Each row is one of 11 crystals of three elements. The columns hold band gap and effective hole mass. The values come from LDA+U calculations run in SIESTA 5.4.2. The crystal structures were relaxed with PBEsol before these calculations.

\begin{tabular}{lrrr}
\hline
crystal & structure & band gap (eV) & hole mass (mₑ) \\
\hline
HfGeO4 & Pmn2\_1 & 1.9 & 1.702 \\
AgNbO3 & R3c & 1.7 & 1.682 \\
Ca3VO4 & Pm-3m & 2.7 & 2.940 \\
MgHfO3 & Cmce & 3.2 & 1.415 \\
CdSO4 & Cmcm & 2.9 & 1.488 \\
Ca3VSe4 & Pm-3m & 2.0 & 0.360 \\
MnSO4 & Cmcm & 3.6 & 1.116 \\
LiNbO3 & R3c & 3.4 & 1.833 \\
NiCO3 & R-3c & 3.6 & 2.551 \\
MnCO3 & R-3c & 3.6 & 2.090 \\
ZrTiO4 & I4\_1md & 2.6 & 2.057 \\
\hline
\end{tabular}

The effective hole mass ranges from 0.360 mₑ for Ca3VSe4 to 2.940 mₑ for Ca3VO4. The band gaps and the effective hole masses in this table are not clearly related.